## Densities of states near the Fermi level across crystals that contain tungsten

The rows hold 14 crystals that contain tungsten. Their densities of states near the Fermi level are calculated values, obtained with PBE in SIESTA. Before these calculations, each structure was relaxed with r2SCAN. The mean atomic masses need no calculation. The formulas fix them.

| crystal | DOS within 0.2 eV of the Fermi level (states/eV per atom) | mean atomic mass (u) |
|---|---|---|
| WSiC2 (P3m1) | 0.350 | 59.0 |
| Nb4W2C3 (C2/m) | 0.419 | 86.1 |
| WMoSi3Ge (P4mm) | 0.116 | 72.8 |
| PtRhW6 (P4/mmm) | 0.884 | 175.1 |
| WSiC2 (P6_3mc) | 0.345 | 59.0 |
| Pt2WMo (Pm) | 0.762 | 167.5 |
| W2C (P-31m) | 0.569 | 126.6 |
| NbWO4 (I-4m2) | 0.239 | 56.8 |
| TaNbWC3 (P3m1) | 0.412 | 82.3 |
| RuWO5 (Amm2) | 0.248 | 52.1 |
| Ta2NbWMo2 (Cmm2) | 0.686 | 138.4 |
| TaWN2 (P3m1) | 0.758 | 98.2 |
| Cs2WCl6 (Fm-3m) | 1.382 | 73.6 |
| Ti4W2CN (P-3m1) | 0.867 | 73.1 |

Cs2WCl6 has the highest density of states near the Fermi level in the table, 1.382 states/eV per atom. WMoSi3Ge has the lowest density of states near the Fermi level, 0.116 states/eV per atom. Where the mean atomic mass is higher, the density of states near the Fermi level is mostly higher too. Compare Ta2NbWMo2 with Cs2WCl6. The mean atomic mass is 138.4 u for Ta2NbWMo2 and 73.6 u for Cs2WCl6. The density of states near the Fermi level is 0.686 states/eV per atom and 1.382 states/eV per atom. So Ta2NbWMo2 has the higher mean atomic mass and yet the lower density of states near the Fermi level. Averaged over the 3 crystals that contain silicon, the density of states near the Fermi level is 0.270 states/eV per atom. Over all other crystals it is 0.657 states/eV per atom.

Not every crystal here is known to be makeable. Calculations of this kind cannot tell, and some exist only on paper.